The table holds electron affinity and ionisation energy for 11 films with (010) faces. The values come from PBE0@PBE calculations run in GPAW. All calculations use structures relaxed earlier with PBEsol.

```
crystal          crystal structure    film  electron affinity (eV)  ionisation energy (eV)
AlHO2(010)                    Pnma   5.7 Å                    2.02                    8.97
MgZnO2(010)                     Cm   4.9 Å                    2.83                    7.47
Zn4SeS3(010)                    Cm   3.8 Å                    2.49                    7.40
Ta2O5(010)                    Cmmm  13.0 Å                    3.76                    7.21
ZnCdSe2(010)                    Cm   4.1 Å                    2.96                    6.98
Al4AsP3(010)                    Cm   3.9 Å                    3.17                    6.76
Na2CdSnSe4(010)               C2/m   8.0 Å                    3.33                    6.40
Al3AsP2(010)                  Imm2  17.6 Å                    4.04                    6.30
Ga5InAs6(010)                   Cm  12.2 Å                    3.50                    5.61
BiSbTe2S(010)                   Pm  14.7 Å                    3.94                    5.45
AlIn2SbP2(010)                Imm2  10.6 Å                    3.69                    5.32
```

As a rule, a larger electron affinity goes with a lower ionisation energy, though not in every case. Ta2O5(010) and Na2CdSnSe4(010) do not fit. The electron affinity is larger for Ta2O5(010) (3.76 eV against 3.33 eV), while the ionisation energy of Ta2O5(010) is higher (7.21 eV against 6.40 eV). Nearly equal electron affinity does not mean nearly equal ionisation energy. For Ta2O5(010) and AlIn2SbP2(010) the electron affinity is 3.76 eV and 3.69 eV, the ionisation energy 7.21 eV and 5.32 eV. The highest ionisation energy in the table belongs to AlHO2(010) (8.97 eV), the lowest to AlIn2SbP2(010) (5.32 eV). The mean ionisation energy is 7.88 eV among the 3 crystals that contain oxygen and 6.28 eV among the rest.